This table covers 14 films that contain zinc. For each crystal it gives surface energy, ionisation energy and band gap. The values come from PBEsol calculations run in Quantum ESPRESSO 7.5.

| crystal | crystal structure | film | surface energy (J/m²) | ionisation energy (eV) | band gap (eV) |
|---|---|---|---|---|---|
| LaZnSbO(100) | P4/nmm | 8.4 Å | 0.75 | 3.004 | 0.524 |
| LiZnN(110) | half-Heusler | 6.9 Å | 1.08 | 2.907 | 0.526 |
| Mg2ZnSnO4(110) | I4mm | 10.9 Å | 0.27 | 4.610 | 1.706 |
| Zn5Te4Se(11-20) | R3m | 6.4 Å | 0.35 | 5.289 | 1.519 |
| MgZn2CdO4(010) | Cm | 6.7 Å | 0.98 | 5.807 | 1.441 |
| Zn4CdSe5(100) | I-4m2 | 8.1 Å | 0.38 | 5.625 | 1.644 |
| ZnS(11-20) | R3m | 7.6 Å | 0.50 | 6.156 | 2.609 |
| ZnSiN2(11-20) | R-3m | 8.5 Å | 1.99 | 5.348 | 1.357 |
| ZnPbPF(100) | P4/nmm | 4.0 Å | 0.47 | 4.472 | 1.440 |
| MgZn2S3(11-20) | R3m | 7.7 Å | 0.50 | 6.232 | 2.827 |
| ScZnAlO4(11-20) | R3m | 8.0 Å | 1.23 | 5.899 | 3.066 |
| Mg3Zn2O5(100) | C2/m | 13.0 Å | 2.57 | 4.200 | 0.259 |
| MgZnO2(100) | Pmn2_1 | 8.2 Å | 1.23 | 5.765 | 2.167 |
| ZnBe3O4(110) | Amm2 | 3.9 Å | 1.28 | 6.571 | 3.489 |

The ionisation energy ranges from 2.907 eV for LiZnN(110) to 6.571 eV for ZnBe3O4(110). Crystals with a higher ionisation energy mostly have a larger band gap as well. MgZn2CdO4(010) and Mg2ZnSnO4(110) are an example of an exception. Although the ionisation energy of MgZn2CdO4(010) is higher, at 5.807 eV against 4.610 eV, its band gap is smaller, at 1.441 eV against 1.706 eV. The ionisation energy is almost equal for MgZn2CdO4(010) (5.807 eV) and ScZnAlO4(11-20) (5.899 eV). The band gap, however, is 1.441 eV for the first and 3.066 eV for the second.